Effective hole mass and mean nearest-neighbour distance of crystals of space group C2/m

Calculations with LDA in Quantum ESPRESSO were performed for 9 crystals of space group C2/m, and the resulting effective hole mass and mean nearest-neighbour distance are collected in the table below.

| crystal | hole mass (mₑ) | mean nearest-neighbour distance (Å) |
|---|---|---|
| K3La2YTe6 | 0.391 | 3.16 |
| Sr3Ca2O5 | 0.808 | 2.41 |
| Sc2AlIn3N6 | 0.482 | 2.16 |
| Sc3AlIn2N6 | 0.323 | 2.15 |
| ScGaInN3 | 0.454 | 2.13 |
| ZrHf3O8 | 1.889 | 2.07 |
| La2ScAlO6 | 1.403 | 2.00 |
| In2Cu3RhO6 | 1.097 | 1.88 |
| VCd2AsO7 | 1.988 | 1.79 |

For most entries, a larger effective hole mass is accompanied by a smaller mean nearest-neighbour distance. This does not hold for Sr3Ca2O5 and Sc3AlIn2N6. The effective hole mass of Sr3Ca2O5 is larger (0.808 mₑ against 0.323 mₑ), but its mean nearest-neighbour distance is larger (2.41 Å against 2.15 Å). The effective hole mass ranges from 0.323 mₑ for Sc3AlIn2N6 to 1.988 mₑ for VCd2AsO7. The 5 crystals that contain oxygen have a mean effective hole mass of 1.437 mₑ, the others one of 0.412 mₑ.